### Calculated Poisson's ratio, static permittivity and electronic permittivity of crystals that contain strontium

The Poisson's ratio, static permittivity and electronic permittivity listed here for 6 crystals that contain strontium are calculated values. We obtained them with r2SCAN in the unnamed plane-wave code.

| crystal | structure | Poisson's ratio | static relative permittivity | electronic relative permittivity |
|---|---|---|---|---|
| Sr2HfGeO6 | Fm-3m | 0.25 | 25.93 | 4.0 |
| SrCaO2 | P4/mmm | 0.23 | 24.55 | 3.5 |
| Sr4GeSnO8 | C2/m | 0.26 | 16.49 | 3.7 |
| SrO | NiAs type | 0.27 | 13.50 | 3.6 |
| SrO2 | I4/mmm | 0.26 | 12.26 | 3.1 |
| SrBiSbO6 | P312 | 0.30 | 9.80 | 3.7 |

The static permittivity and the Poisson's ratio mostly move in opposite directions: a higher static permittivity usually comes with a lower Poisson's ratio. Sr2HfGeO6 and SrCaO2 go against this tendency. Sr2HfGeO6 has the higher static permittivity of the two (25.93 against 24.55), yet its Poisson's ratio (0.25) is higher than that of SrCaO2 (0.23). The Poisson's ratio ranges from 0.23 for SrCaO2 to 0.30 for SrBiSbO6.